For 13 crystals that contain indium, the transverse speed of sound, density, Young's modulus and mean nearest-neighbour distance were calculated with PBEsol in the unnamed plane-wave code. The results are given below.

| crystal | transverse speed of sound (km/s) | density (g/cm³) | Young's modulus (GPa) | mean nearest-neighbour distance (Å) |
|---|---|---|---|---|
| YSc2In2N5 (P-1) | 4.1 | 6.426 | 274.8 | 2.26 |
| ScIn3N4 (Pm-3m) | 3.8 | 7.549 | 272.5 | 2.31 |
| In2TeS4 (I4/m) | 1.8 | 4.542 | 35.4 | 2.52 |
| In7Sb3As4 (R3m) | 2.0 | 5.635 | 57.7 | 2.68 |
| V2InN (P6_3/mmc) | 3.5 | 7.491 | 234.5 | 2.22 |
| YSc4InN6 (Cm) | 4.9 | 5.424 | 322.1 | 2.24 |
| Sc2Ga2InN5 (C2/m) | 4.2 | 6.377 | 288.8 | 2.16 |
| Sc2GaIn2N5 (C2/m) | 4.2 | 6.687 | 293.3 | 2.20 |
| AlIn5As2P4 (P3m1) | 2.5 | 4.713 | 75.5 | 2.43 |
| AlGaIn3As5 (Cm) | 2.5 | 5.240 | 80.6 | 2.51 |
| ScAl2InO6 (R3) | 4.4 | 5.155 | 257.0 | 1.92 |
| GaInAg2Se4 (I-4) | 1.7 | 5.771 | 44.7 | 2.49 |
| InCu4Au (F-43m) | 1.9 | 11.345 | 116.4 | 2.59 |

In general, a higher Young's modulus goes with a higher transverse speed of sound in this table. One exception is YSc2In2N5 compared with ScAl2InO6. Its Young's modulus of 274.8 GPa exceeds the 257.0 GPa of ScAl2InO6, while its transverse speed of sound of 4.1 km/s is lower than the 4.4 km/s of ScAl2InO6. Of the crystals in the table, YSc4InN6 has the highest transverse speed of sound, at 4.9 km/s, and GaInAg2Se4 has the lowest transverse speed of sound, at 1.7 km/s. Whether each of these crystals can actually be made is not shown by such calculations, and some exist only on paper.